### Computed values of density, formation energy and mean nearest-neighbour distance for crystals that contain lanthanum

The density, formation energy and mean nearest-neighbour distance of 16 crystals that contain lanthanum were obtained from PET-OMAD-S calculations run in UPET 0.3.1, and the results are tabulated here. The mean atomic mass was obtained from the formula of each crystal, not from the calculations.

```
crystal	density (g/cm³)	mean atomic mass (u)	formation energy (eV/atom)	mean nearest-neighbour distance (Å)
Li3La (Cu3Au type)	2.43	40	0.3463	3.378
Sr6Ca3La5 (Pm)	3.76	96	0.1389	3.656
LiLa (CsCl type)	4.35	73	0.0882	3.308
La2ZnAlAg4 (R-3m)	7.65	100	-0.1620	2.789
LaAl2Ag (P4/nmm)	6.03	75	-0.2124	2.975
LaRu4Sb12 (Im-3)	8.38	118	-0.3477	2.659
La3C2I (P-3m1)	6.46	95	-0.4088	2.750
La2ScGa9 (P-3m1)	6.66	79	-0.4841	2.871
LaAl2Ge2 (P-3m1)	5.12	68	-0.4851	2.663
LaScSi (I4/mmm)	4.82	71	-0.6095	2.950
La2Hg3Pt3 (Amm2)	13.78	183	-0.6857	2.877
La5Bi3 (P6_3/mcm)	8.27	165	-0.7723	3.301
La2SnS2N2 (P-6m2)	5.76	70	-0.8329	2.483
LaSc3As4 (Pm-3m)	5.29	72	-1.2766	2.823
LaSc2AlN4 (P2/m)	5.19	39	-1.3450	2.171
La3Te2S (I4/mmm)	6.49	117	-1.5951	2.965
```

Where the density was higher, the mean atomic mass was usually higher too. The tendency did not hold for La2SnS2N2 and Sr6Ca3La5. La2SnS2N2 had a density of 5.76 g/cm³ and a mean atomic mass of 70 u, while Sr6Ca3La5 had 3.76 g/cm³ and 96 u, so the higher density came with the lower mean atomic mass. The atoms of Sr6Ca3La5 were heavier than those of La2SnS2N2, yet Sr6Ca3La5 was the less dense crystal. The reason was its larger volume per atom, 42.235 Å³ compared with 20.120 Å³. The highest density in the table, 13.78 g/cm³, was found for La2Hg3Pt3. The lowest, 2.43 g/cm³, was found for Li3La.